Computed work function and density of states near the Fermi level for films that contain tellurium

The work function and density of states near the Fermi level shown here for 16 films that contain tellurium come from PBE calculations run in SIESTA. The structures used here come from an earlier relaxation with PBEsol.

| crystal | crystal structure | film | work function (eV) | DOS within 0.2 eV of the Fermi level (states/eV per atom) |
|---|---|---|---|---|
| PdPtTe2(11-20) | P-3m1 | 4.2 Å | 4.19 | 1.15 |
| Ni3Te2(010) | P2_1/m | 7.5 Å | 4.47 | 1.03 |
| Ta2GeTe(010) | Imm2 | 3.6 Å | 4.43 | 1.02 |
| ScTe(10-10) | NiAs type | 3.5 Å | 3.32 | 0.98 |
| ReTe2(110) | Pa-3 | 9.2 Å | 4.49 | 0.69 |
| FeTe2(010) | Pnnm | 15.4 Å | 4.54 | 0.60 |
| MnCrTe2(10-10) | P-3m1 | 7.1 Å | 4.35 | 0.59 |
| IrTe2(010) | C2/m | 6.0 Å | 4.87 | 0.58 |
| CrFeTe2(10-10) | P-3m1 | 3.5 Å | 4.21 | 0.57 |
| PdTeSe(11-20) | P3m1 | 7.8 Å | 4.67 | 0.53 |
| CrPtTe4(10-10) | P-3m1 | 13.7 Å | 4.97 | 0.48 |
| AuBiTe4(100) | P2/m | 11.7 Å | 4.89 | 0.48 |
| LaSbTe(100) | P4/nmm | 10.9 Å | 4.08 | 0.44 |
| PtTe2(10-10) | CdI2 type | 10.5 Å | 4.77 | 0.34 |
| Cr3Te2Se(11-20) | P-6m2 | 3.8 Å | 4.17 | 0.32 |
| GeSb2Te2Se2(11-20) | R-3m | 8.5 Å | 4.23 | 0.30 |

There is no clear connection between the work function and the density of states near the Fermi level for these crystals. The largest work function in the table belongs to CrPtTe4(10-10), at 4.97 eV, and the smallest work function belongs to ScTe(10-10), at 3.32 eV.